For each of 10 point defects in crystals that contain tin, the distance to the site's neighbours and change in volume per atom were calculated with MACE-MPA-0 using MACE 0.3.16 and are given in the table below.

| crystal | crystal structure | defect | mean distance to neighbours (Å) | change in volume (%) |
|---|---|---|---|---|
| MgCdSn2O6 | R3 | 25% In | 2.21 | 1.277 |
| Sn3N4 | Fd-3m | 12.5% O | 2.27 | 1.946 |
| Si2Sn | P3m1 | 4.17% Al | 2.59 | 0.499 |
| Si5GeSn4 | Cm | 12.5% Sb | 2.67 | 0.003 |
| NiCuAgSn | Pmm2 | 25% In | 2.81 | -0.195 |
| SnPbSeS | R3m | 25% N | 2.85 | -0.413 |
| Sn2Pb3Se4S | R3m | 8.33% P | 2.94 | -1.190 |
| Ba3ZrSn2O9 | P4/mmm | Sr-doped, cell of 30 atoms | 2.95 | -0.795 |
| SnPbSe2 | R-3m | In-doped, cell of 28 atoms | 3.00 | -1.121 |
| Ti2SnC | P6_3/mmc | In-doped, +1.6% biaxial strain in the (0001) plane, cell of 32 atoms | 3.09 | 0.265 |

Crystals with a larger change in volume per atom mostly have a smaller distance to the site's neighbours. Compare In-doped Ti2SnC and SnPbSeS with 25% N. The change in volume per atom is 0.265 % for In-doped Ti2SnC and -0.413 % for SnPbSeS with 25% N, and the distance to the site's neighbours is 3.09 Å for In-doped Ti2SnC and 2.85 Å for SnPbSeS with 25% N. The crystal with the larger change in volume per atom thus has the larger distance to the site's neighbours, against the tendency.